I ran PBE calculations in VASP on 10 crystals that contain germanium to get their densities. The table gives the results. The mean atomic mass is determined by the formula and is not a computed result.

| crystal | density (g/cm³) | mean atomic mass (u) |
|---|---|---|
| Ge3P4 (Pm-3m) | 4.4 | 48.8 |
| SiGe (P6_3/mmc) | 3.9 | 50.4 |
| CaGe4N (P-43m) | 3.8 | 57.4 |
| SiGe2 (P-62m) | 5.3 | 57.8 |
| Ge4S (Pmma) | 4.3 | 64.5 |
| In3GeO2 (P6mm) | 6.2 | 74.8 |
| TiMo2Ge6 (Fmmm) | 7.9 | 75.1 |
| Ge5SnSe6 (P-3m1) | 5.6 | 79.6 |
| W2Ge3 (Pm-3m) | 8.7 | 117.1 |
| PtGe (R3m) | 13.3 | 133.9 |

The density ranges from 3.8 g/cm³ for CaGe4N to 13.3 g/cm³ for PtGe. There is a tendency for the density to be higher in crystals whose mean atomic mass is higher, but it does not hold for every pair. CaGe4N does not fit this: its mean atomic mass is higher than that of Ge3P4 (57.4 u against 48.8 u), yet its density is lower (3.8 g/cm³ against 4.4 g/cm³). CaGe4N has the heavier atoms of the two and is still less dense than Ge3P4. The reason is that its atoms take up more room: 25.1 Å³ per atom against 18.4 Å³.